# Table of change in volume per atom and distance to the site's neighbours for gold-doped crystals that contain sulfur

For 11 gold-doped crystals that contain sulfur, the change in volume per atom and distance to the site's neighbours were calculated with PBEsol, using the unnamed plane-wave code. The table collects the results.

```
crystal      crystal structure                                                              defect  change in volume (%)  mean distance to neighbours (Å)
Co5NiS8                  F-43m                                          Au-doped, cell of 56 atoms                   1.5                            2.329
ZnGa2S4                  P-42m                                          Au-doped, cell of 28 atoms                   1.3                            2.426
Cu2ZnSnS4                I-42m                                          Au-doped, cell of 40 atoms                   1.2                            2.502
ZnCuS2                    P3m1  Au-doped, +2% biaxial strain in the (0001) plane, cell of 36 atoms                   0.8                            2.416
ZnS                        R3m                                          Au-doped, cell of 30 atoms                   0.7                            2.427
Mg3Zn3SeS5                P3m1                                          Au-doped, cell of 36 atoms                   0.6                            2.514
Mg2CdSeS2               Cmc2_1                                          Au-doped, cell of 36 atoms                  -0.3                            2.517
Mg2Zn4Te3S3                 Cm                                          Au-doped, cell of 36 atoms                  -0.5                            2.677
HgS                zinc blende                                          Au-doped, cell of 54 atoms                  -0.7                            2.444
Cd6Se5S                     R3                                          Au-doped, cell of 24 atoms                  -1.0                            2.554
SnPb5Se2S4                  Cm                                          Au-doped, cell of 36 atoms                  -1.5                            2.868
```

As a rule, though not without exceptions, a larger distance to the site's neighbours goes with a smaller change in volume per atom in this table. The tendency does not hold for Au-doped Cu2ZnSnS4 and Au-doped ZnS. The distance to the site's neighbours of Au-doped Cu2ZnSnS4 is larger (2.502 Å against 2.427 Å), but its change in volume per atom is larger (1.2 % against 0.7 %).